**Calculated ionisation energy and electron affinity of sheets that contain sulfur**

This table contains calculated ionisation energy and electron affinity for 10 sheets that contain sulfur. Method: LDA. Code: Quantum ESPRESSO.

| crystal | form | ionisation energy (eV) | electron affinity (eV) |
|---|---|---|---|
| ZrSnS4 | single layer | 6.64 | 6.516 |
| ZrS2 | 5 layers | 6.34 | 5.681 |
| Hf4SeS7 | single layer | 6.31 | 5.409 |
| Hf4Se5S3 | single layer | 5.81 | 5.342 |
| SiS2 | 2 layers | 6.52 | 5.294 |
| PtSeS | single layer | 6.06 | 4.639 |
| MoS2 | single layer | 6.16 | 4.291 |
| Al4Te2SeS | single layer | 5.80 | 4.213 |
| WS2 | turned 180°, S over a hollow | 5.54 | 4.093 |
| WMoSe3S | single layer | 5.58 | 3.899 |

Crystals with a higher ionisation energy tend to have a larger electron affinity. A deviation: SiS2 has ionisation energy 6.52 eV and electron affinity 5.294 eV, while Hf4SeS7 has ionisation energy 6.31 eV and electron affinity 5.409 eV. Although the ionisation energy of SiS2 is higher, its electron affinity is smaller. Pair with matching ionisation energy but differing electron affinity: Hf4Se5S3 (5.81 eV, 5.342 eV) and Al4Te2SeS (5.80 eV, 4.213 eV).